The following table holds calculated effective hole mass, effective electron mass and minimum direct gap for 7 crystals of four elements. The unnamed code was used with r2SCAN+rVV10 for all of them. The structures used here come from an earlier relaxation with PBE.

| crystal | structure | hole mass (mₑ) | electron mass (mₑ) | minimum direct gap (eV) |
|---|---|---|---|---|
| ZrTiN2O | Cc | 1.785 | 1.34 | 2.1 |
| Au2BiSbS4 | Cc | 0.660 | 1.13 | 1.8 |
| BaSrAg4O4 | C2 | 0.802 | 0.98 | 1.8 |
| LaLuAl2O6 | I-42m | 1.142 | 0.70 | 4.3 |
| ZnSnBi2O6 | Cm | 1.139 | 0.57 | 3.4 |
| SrCdAg4O4 | C2 | 1.476 | 0.51 | 0.9 |
| ZrSnPb2O6 | I4mm | 0.725 | 0.33 | 3.1 |

The largest minimum direct gap in the table belongs to LaLuAl2O6, at 4.3 eV. The smallest belongs to SrCdAg4O4, at 0.9 eV. There is no clear link between the minimum direct gap and the effective electron mass in this set.